Listed here are 12 crystals of three elements together with their minimum direct gaps, which were computed with LAK using VASP 6.6.1. The calculations start from structures that had already been relaxed with PBE. The mean atomic mass listed in the table is not a result of the calculations but follows directly from the chemical formula.

\begin{tabular}{lrr}
\hline
crystal & minimum direct gap (eV) & mean atomic mass (u) \\
\hline
RbScF4 (P4/mbm) & 6.9 & 34 \\
SrPbF4 (R-3m) & 5.5 & 62 \\
ZrHfO4 (I4\_1/a) & 5.1 & 56 \\
Zn2P2O7 (C2/m) & 4.9 & 28 \\
La5YO9 (R3) & 4.5 & 62 \\
K4I3Cl (Pm-3m) & 4.5 & 72 \\
ZrGeO4 (P4/nbm) & 4.2 & 38 \\
Mg4Se3S (Pm-3m) & 2.7 & 46 \\
CaPbO2 (Pmma) & 2.1 & 70 \\
Pb2TeSe (R-3m) & 1.2 & 155 \\
ZnPb3Se4 (R-3m) & 1.0 & 125 \\
SnPb6S7 (R-3m) & 0.9 & 113 \\
\hline
\end{tabular}

- There is a general tendency for the mean atomic mass to be lower in crystals whose minimum direct gap is larger.
- This is not without exceptions. SrPbF4, whose minimum direct gap of 5.5 eV is larger than that of ZrGeO4 (4.2 eV), has a mean atomic mass of 62 u, which is higher than the 38 u of ZrGeO4.
- La5YO9 and Mg4Se3S likewise depart from the tendency, since La5YO9 has the larger minimum direct gap (4.5 eV versus 2.7 eV) while its mean atomic mass of 62 u is higher than the 46 u found for Mg4Se3S.